### Point defects in crystals that contain titanium and their change in volume per atom, distance to the site's neighbours and density of states near the Fermi level

The table contains 10 point defects in crystals that contain titanium. For each crystal it shows the change in volume per atom, distance to the site's neighbours and density of states near the Fermi level, calculated with PBE in VASP 6.6.1.

```
crystal,crystal structure,defect,change in volume (%),mean distance to neighbours (Å),DOS within 0.4 eV of the Fermi level (states/eV per atom)
Ti3NbC4,R-3m,25% P,12.1,2.57,0.345
Ti3Rh5,Pbam,16.7% Hf,2.0,2.83,0.533
HfTiSi4,Amm2,12.5% Ga,1.1,2.68,0.257
Ti6Al16Ir7,Fm-3m,"Zr-doped, cell of 29 atoms",0.8,3.09,0.470
TiWCN,P3m1,11.1% Ta,0.5,2.20,0.322
HfTi3N4,P4/mmm,6.25% C,0.3,2.11,0.404
Ti2AlGa,Pmmm,"6.25% Ta, +1% biaxial strain in the (001) plane",0.2,2.85,0.796
Ti2Co3Rh3,P-4m2,8.33% Ni,0.1,2.61,1.162
TiMoC,P3m1,"N-doped, cell of 27 atoms",-0.3,2.11,0.570
ZrTi2H3,Ama2,"Mo-doped, cell of 24 atoms",-2.8,1.86,0.645
```

Ti2Co3Rh3 with 8.33% Ni has the highest density of states near the Fermi level, 1.162 states/eV per atom. HfTiSi4 with 12.5% Ga has the lowest, 0.257 states/eV per atom. When the crystals are compared by density of states near the Fermi level, those with a higher density of states near the Fermi level mostly have a smaller change in volume per atom. The tendency does not hold for Ti3Rh5 with 16.7% Hf and TiWCN with 11.1% Ta. For Ti3Rh5 with 16.7% Hf, the density of states near the Fermi level is 0.533 states/eV per atom and the change in volume per atom is 2.0 %. For TiWCN with 11.1% Ta, they are 0.322 states/eV per atom and 0.5 %. So Ti3Rh5 with 16.7% Hf has the higher density of states near the Fermi level but the larger change in volume per atom.